# Crystals that contain phosphorus: calculated density and formation energy

For 10 crystals that contain phosphorus, the density and formation energy given below were computed with the unnamed code at the r2SCAN+D3(BJ) level. It should be borne in mind that such calculations do not indicate whether every crystal listed can be made. Some are known only on paper.

```
crystal,structure,density (g/cm³),formation energy (eV/atom)
AlB3P4,Imm2,2.1,0.1608
Al3PN2,Amm2,2.1,-0.3518
Ca2PN3,Cmce,3.4,-1.4142
LiZnP,half-Heusler,3.8,-0.6718
Cs2AuPCl6,P4/mmm,4.3,-1.2623
ZrHfGa2P4F2,Imm2,5.0,-1.1360
Ca3Ag3SbP2,P-62m,5.5,-0.8517
Cs2AuPI6,P4/mmm,5.5,-0.9617
AsP3Te6,Pm,5.7,0.1396
Ta2AsP,Pc,11.9,-0.8543
```

For the crystals listed, the formation energy shows no evident dependence on the density. Of all entries, AlB3P4 shows the highest formation energy, 0.1608 eV/atom, whereas the formation energy of Ca2PN3, −1.4142 eV/atom, is the lowest.